We ran PBE+D3 calculations in VASP 6.6.1 for 6 crystals of four elements. The table shows the resulting band gaps. The geometries come from an earlier relaxation with LDA. Mean atomic masses were not calculated. They were taken from the formulas.

```
crystal           band gap (eV)  mean atomic mass (u)
Zn3BeCd4O8 (Pm)           0.234                 48.92
Zn3BeCd4Te8 (Pm)          1.158                104.72
Zn3BeCd4S8 (Pm)           1.740                 56.95
CdHgSeS (R3m)             0.000                106.01
Zn3BeCd4Se8 (Pm)          1.064                 80.41
GaAgTeO (R3m)             0.000                 80.30
```

We see no clear pattern between band gap and mean atomic mass in this set. In the series Zn3BeCd4O8 0.234 eV, Zn3BeCd4S8 1.740 eV, Zn3BeCd4Se8 1.064 eV, Zn3BeCd4Te8 1.158 eV, the band gap shows no steady trend. Calculations of this kind do not show whether all of these crystals can be made. Some of them exist only on paper.